Films with (001) faces compared by band gap and ionisation energy

The table lists 6 films with (001) faces with their band gap and ionisation energy. All values come from PBE calculations run in CP2K 2026.2.

| crystal | crystal structure | film | band gap (eV) | ionisation energy (eV) |
|---|---|---|---|---|
| Ge(001) | diamond | 14.4 Å, H-capped | 0.55 | 4.61 |
| Si3Ge(001) | C2/m | 13.4 Å, H-capped | 1.02 | 4.53 |
| LaLuO3(001) | Pnma | 11.6 Å | 2.99 | 4.88 |
| YNbO4(001) | P2/c | 10.6 Å | 3.50 | 7.25 |
| ZrO2(001) | P2_1/c | 5.3 Å | 3.93 | 7.09 |
| HfO2(001) | – | 8 Å, O at the surface | 4.34 | 7.37 |

In the table, HfO2(001) has the largest band gap. That value is 4.34 eV. At the other end sits Ge(001), with 0.55 eV. Put the band gap next to the ionisation energy. Where the band gap is larger, the ionisation energy is mostly higher as well. Si3Ge(001) and Ge(001) break the pattern. The band gap of Si3Ge(001) is larger: 1.02 eV against 0.55 eV. But its ionisation energy is lower: 4.53 eV against 4.61 eV.